### Table of density and formation energy for crystals that contain nickel

For 8 crystals that contain nickel, we calculated the density and formation energy with revPBE, using VASP. The results are collected in the table below. The mean atomic mass is not produced by the calculations but is fixed by the formula.

| crystal | structure | mean atomic mass (u) | density (g/cm³) | formation energy (eV/atom) |
|---|---|---|---|---|
| NiP3 | Im-3 | 37.90 | 4.13 | −0.282 |
| Ni2BrN | P3m1 | 52.82 | 5.86 | 0.357 |
| Ni2Ge | P6_3/mmc | 63.34 | 8.63 | −0.261 |
| Ni3Pd | Fm-3m | 70.62 | 9.40 | 0.112 |
| NiAs3 | Im-3 | 70.86 | 6.22 | −0.180 |
| Ni3IrSi2Ge2 | Pm | 71.22 | 8.55 | −0.422 |
| Ni3Sn | Fm-3m | 73.70 | 9.17 | −0.126 |
| Ni3Pt | Fm-3m | 92.79 | 12.28 | 0.034 |

The density is highest for Ni3Pt (12.28 g/cm³) and lowest for NiP3 (4.13 g/cm³). Crystals with a higher density tend to have a higher mean atomic mass as well, though not necessarily without exceptions. Ni2Ge and NiAs3 run against this pattern. Ni2Ge has the higher density (8.63 g/cm³ vs. 6.22 g/cm³), and still its mean atomic mass, 63.34 u, is lower than the 70.86 u found for NiAs3. Since density is the mean atomic mass divided by the volume per atom, the more spacious packing of NiAs3 (18.9 Å³, against 12.2 Å³ for Ni2Ge) explains why it is less dense despite its heavier atoms.

As usual for revPBE, the calculated volumes are slightly larger than measured, and the densities correspondingly slightly lower.